Crystals that contain zinc: calculated minimum direct gaps

Calculated values only: minimum direct gaps of 17 crystals that contain zinc, obtained with Quantum ESPRESSO 7.5 at the LDA level. All calculations start from structures relaxed with PBE. Mean atomic mass follows from the chemical formula alone and is given for comparison.

\begin{tabular}{lrr}
\hline
crystal & mean atomic mass (u) & minimum direct gap (eV) \\
\hline
Zn3SiO5 (P4/nmm) & 33.80 & 1.69 \\
ZnCd2Te2S (Cm) & 96.24 & 0.36 \\
ZnGeO2 (Pmn2\_1) & 42.50 & 1.92 \\
Mg2ZnCdO4 (P4mm) & 36.30 & 1.69 \\
ZnS2 (Pa-3) & 43.17 & 1.59 \\
MgZn3O4 (P3m1) & 35.56 & 1.09 \\
Zn8Te3Se3S2 (Pm) & 75.43 & 0.26 \\
ZnBeTeS (R3m) & 58.51 & 0.81 \\
MgZn2O3 (Cmc2\_1) & 33.84 & 1.30 \\
ZnS (R3m) & 48.72 & 1.77 \\
ZnAl2O4 (spinel) & 26.19 & 3.78 \\
Mg3Zn4CdO8 (Pm) & 35.93 & 1.33 \\
Zn2Cd2Te3Se (R3m) & 102.17 & 0.21 \\
Mg2ZnS3 (P3m1) & 35.03 & 2.29 \\
MgZn3O4 (Pm) & 35.56 & 1.20 \\
Mg5ZnO6 (P2/m) & 23.57 & 3.54 \\
ZnO (wurtzite) & 40.69 & 0.67 \\
\hline
\end{tabular}

A higher mean atomic mass tends to come with a smaller minimum direct gap in this set. Not every pair fits. ZnS has 48.72 u for the mean atomic mass and MgZn3O4 (P3m1) has 35.56 u, but the minimum direct gap of ZnS (1.77 eV) is larger than that of MgZn3O4 (P3m1) (1.09 eV). Likewise for ZnGeO2 against MgZn2O3: the mean atomic mass of ZnGeO2 is higher, 42.50 u against 33.84 u, yet its minimum direct gap is larger, 1.92 eV against 1.30 eV. Between Zn2Cd2Te3Se (0.21 eV) and ZnAl2O4 (3.78 eV) lies the whole spread of minimum direct gap in this table. The 4 crystals that contain tellurium have a mean minimum direct gap of 0.41 eV. The others average 1.84 eV.